The table lists the lattice parameters a of 6 crystals of space group I4/mcm, calculated with r2SCAN in the unnamed plane-wave code. The mean atomic mass given for each crystal follows from its formula alone.

| crystal | mean atomic mass (u) | a (Å) |
|---|---|---|
| CaPdF4 | 37.1 | 5.53 |
| Al2Cu | 39.2 | 6.01 |
| SrSnO3 | 50.9 | 5.67 |
| FeGe2 | 67.0 | 5.93 |
| Zr2Si | 70.2 | 6.63 |
| Hf2Si | 128.4 | 6.56 |

Zr2Si has the largest lattice parameter a in the table, at 6.63 Å, while CaPdF4 has the smallest, at 5.53 Å. There is a broad tendency for the mean atomic mass and the lattice parameter a to rise together, with some exceptions. The tendency does not hold for SrSnO3 and Al2Cu. Although SrSnO3 has a higher mean atomic mass (50.9 u, against 39.2 u for Al2Cu), its lattice parameter a of 5.67 Å is smaller than the 6.01 Å of Al2Cu.